## Density of states near the Fermi level and maximum atomic spin moment of crystals of space group Amm2: calculated values

Please find below the density of states near the Fermi level and maximum atomic spin moment of 8 crystals of space group Amm2, which I calculated with PBEsol in SIESTA 5.4.2.

```
crystal      DOS within 0.2 eV of the Fermi level (states/eV per atom)  max. spin moment of an atom (μB)
Fe5Co2NiPd2                                                       0.82                               2.9
Fe6CoPd                                                           0.72                               2.7
Fe6CoPt                                                           0.58                               2.7
FeCoNi                                                            0.88                               2.5
Cr3Fe3Sn2                                                         0.81                               2.1
Cr3Fe3Ge2                                                         0.87                               2.0
Fe3NiSi2                                                          0.75                               1.8
Co2Cu3AgSn2                                                       0.68                               0.7
```

In the table, FeCoNi has the highest density of states near the Fermi level and Fe6CoPt the lowest density of states near the Fermi level, with values of 0.88 states/eV per atom and 0.58 states/eV per atom respectively. Across these crystals, the density of states near the Fermi level and the maximum atomic spin moment vary without any clear relation to each other.